Change in volume per atom, distance to the site's neighbours and density of states near the Fermi level of point defects in crystals that contain silicon

Each of the 11 point defects in crystals that contain silicon in the table was calculated with PBEsol in VASP 6.6.1, and the table gives the resulting change in volume per atom, distance to the site's neighbours and density of states near the Fermi level.

```
crystal      crystal structure                      defect  change in volume (%)  mean distance to neighbours (Å)  DOS within 0.4 eV of the Fermi level (states/eV per atom)
Ga4SiPb                    R3m                      25% Sn                 6.530                           3.1391                                                        0.5
HfTiSi2Ge2                F222                      25% Sc                 1.650                           2.8342                                                        0.4
Zr3Ti2Si3             P6_3/mcm                      25% Hf                 2.024                           2.7424                                                        0.6
TiNiSi2                 P4/mmm                    12.5% Zr                 1.977                           2.7114                                                        0.5
Ni4Pd3SiGe4               I4mm  In-doped, cell of 24 atoms                 3.239                           2.7068                                                        0.5
Co3NiSi4                    R3  Au-doped, cell of 32 atoms                 2.670                           2.6176                                                        0.4
SiSn2C                   P-4m2  Bi-doped, cell of 32 atoms                 1.234                           2.5340                                                        0.2
NiSi                     P2_13                    6.25% Ge                 0.835                           2.4556                                                        0.4
Si2GeC2                    R3m                      25% In                10.266                           2.1268                                                        0.1
SiP2                      Pa-3   C-doped, cell of 24 atoms                −3.214                           2.0009                                                        0.2
WSiC2                     P3m1   N-doped, cell of 32 atoms                −0.798                           1.9196                                                        0.4
```

The distance to the site's neighbours ranges from 1.9196 Å for N-doped WSiC2 to 3.1391 Å for Ga4SiPb with 25% Sn. Crystals with a larger distance to the site's neighbours tend to have a higher density of states near the Fermi level as well, though not in every case. The tendency does not hold for HfTiSi2Ge2 with 25% Sc and In-doped Ni4Pd3SiGe4. Although the distance to the site's neighbours of HfTiSi2Ge2 with 25% Sc is larger (2.8342 Å compared with 2.7068 Å), its density of states near the Fermi level of 0.4 states/eV per atom is lower than the 0.5 states/eV per atom of In-doped Ni4Pd3SiGe4.